Calculations with SevenNet-l3i5 in SevenNet gave the mean nearest-neighbour distance, bulk modulus and elastic constant C11 for 19 crystals that contain manganese, which are tabulated below. Unlike the other columns, the mean atomic mass needs no calculation. The formula gives it.

| crystal | mean nearest-neighbour distance (Å) | mean atomic mass (u) | bulk modulus (GPa) | C11 (GPa) |
|---|---|---|---|---|
| Mn2Cd2Te3Se (P3m1) | 2.8798 | 100 | 48.45 | 65.27 |
| La2MnCoGe2 (P-4m2) | 2.6656 | 89 | 63.73 | 103.08 |
| MnAlSn (P4/nmm) | 2.6210 | 67 | 65.38 | 134.47 |
| MnZnO2 (P3m1) | 2.0254 | 38 | 95.45 | 123.07 |
| Mn3Ni3BiP2 (P-6) | 2.3775 | 68 | 104.87 | 124.63 |
| MgMn2Ni4Si (R-3m) | 2.4244 | 50 | 124.47 | 225.42 |
| MnSnO3 (R32) | 2.1068 | 44 | 142.84 | 217.95 |
| Ba2TiMnO6 (Fm-3m) | 2.1636 | 47 | 146.93 | 242.92 |
| Mn3Ni3AsP2 (P-6) | 2.2920 | 53 | 162.78 | 237.91 |
| Mn3Ni3GeP2 (P-6) | 2.2930 | 53 | 168.66 | 239.26 |
| Mn2Ni5Pt (P4/mmm) | 2.5269 | 75 | 175.82 | 295.16 |
| Mn2CoPt (P4/mmm) | 2.5666 | 91 | 177.59 | 242.66 |
| MnFe2 (CdI2 type) | 2.4160 | 56 | 185.19 | 334.15 |
| Lu2Mn2O7 (Fd-3m) | 1.9924 | 52 | 188.42 | 323.28 |
| MnNi6Pt (P4/mmm) | 2.4914 | 75 | 189.60 | 251.60 |
| Mn6AlSi (Pm-3) | 2.3003 | 48 | 191.54 | 442.54 |
| MnPt (P4/mmm) | 2.7216 | 125 | 197.32 | 223.31 |
| Mn3Pt (Cu3Au type) | 2.5964 | 90 | 262.41 | 320.37 |
| MnFeW4B4 (P4/m) | 2.1446 | 89 | 314.42 | 386.22 |

Now compare elastic constant C11 and bulk modulus. Crystals with a higher elastic constant C11 mostly have a higher bulk modulus as well. This is a tendency, not a strict rule. Not every pair follows the trend. For Mn2Ni5Pt the elastic constant C11 is 295.16 GPa and the bulk modulus is 175.82 GPa. For MnPt they are 223.31 GPa and 197.32 GPa. So Mn2Ni5Pt has the higher elastic constant C11, but its bulk modulus is lower. For Mn6AlSi the elastic constant C11 is 442.54 GPa. No crystal in the table goes above that. For Mn2Cd2Te3Se it is 65.27 GPa, and none goes below.